This table gives calculated values of the band gap, electron affinity and ionisation energy for 15 films with (001) faces that contain oxygen. All values come from HSEsol calculations run in VASP. The structures used here come from an earlier relaxation with PBEsol, not with the method of the present calculations.

| crystal | crystal structure | film | band gap (eV) | electron affinity (eV) | ionisation energy (eV) |
|---|---|---|---|---|---|
| SnO2(001) | rutile | 8.0 Å | 2.1 | 5.609 | 7.755 |
| SnSO(001) | P2_13 | 5.7 Å | 1.4 | 5.373 | 6.789 |
| TaAlSeO3(001) | – | 10 Å, Se at the surface | 1.9 | 4.701 | 6.592 |
| TiGe2O6(001) | C2 | 11.6 Å | 5.3 | 4.342 | 9.618 |
| Mg4Sb2O(001) | I4/mmm | 14.4 Å | 0.4 | 4.252 | 4.614 |
| TaAlTeO3(001) | – | 10 Å, Te at the surface | 0.6 | 4.140 | 4.715 |
| ZnO(001) | rock salt | 10.7 Å | 2.4 | 3.837 | 6.222 |
| TiO2(001) | P4_2/mnm | 7.4 Å | 3.0 | 3.711 | 6.724 |
| TaAlO4(001) | – | 10 Å, O at the surface | 4.5 | 3.521 | 8.005 |
| MgHfTiO5(001) | C2/m | 10.1 Å | 3.3 | 3.474 | 6.804 |
| AlGaCu2O4(001) | Pnnm | 4.4 Å | 2.3 | 3.316 | 5.571 |
| HfO2(001) | P2_1/c | 10.3 Å | 5.3 | 2.998 | 8.257 |
| HfTiO4(001) | P2/c | 5.0 Å | 4.5 | 2.666 | 7.123 |
| Sr2TiO4(001) | I4/mmm | 12.5 Å | 3.5 | 1.618 | 5.132 |
| BeO(001) | P4_2/mnm | 12.1 Å | 7.0 | 1.258 | 8.303 |

In most cases, the crystals whose ionisation energy is higher are also those whose band gap is larger. Not every pair fits. Take SnO2(001) (ionisation energy 7.755 eV, band gap 2.1 eV) and Sr2TiO4(001) (ionisation energy 5.132 eV, band gap 3.5 eV): SnO2(001) has the higher ionisation energy, yet its band gap is smaller. Of all crystals in the table, BeO(001) has the largest band gap (7.0 eV), and Mg4Sb2O(001) has the smallest band gap (0.4 eV).